**Crystals of space group I-4: band gaps**

For 7 crystals of space group I-4, the band gaps were calculated with SCAN using VASP. The results are given below. All structures were relaxed with PBEsol before these calculations. The mean atomic mass is derived from the formula of each crystal and is not a calculated quantity.

\begin{tabular}{lrr}
\hline
crystal & band gap (eV) & mean atomic mass (u) \\
\hline
LiMnPO4 & 3.100 & 22.41 \\
Mg2SiSnAs4 & 1.474 & 61.89 \\
InCuSn2P4 & 0.473 & 67.46 \\
CaCu2SnSe4 & 0.223 & 75.22 \\
TlGe2SbN4 & 0.000 & 65.93 \\
CaCu2PbSe4 & 0.000 & 86.28 \\
La8SnPb5 & 0.000 & 161.86 \\
\hline
\end{tabular}

Across the table, the mean atomic mass generally falls as the band gap rises. The tendency does not hold for CaCu2SnSe4 and TlGe2SbN4. The band gap of CaCu2SnSe4 is larger, 0.223 eV against 0.000 eV, but its mean atomic mass, 75.22 u, is higher than that of TlGe2SbN4, 65.93 u.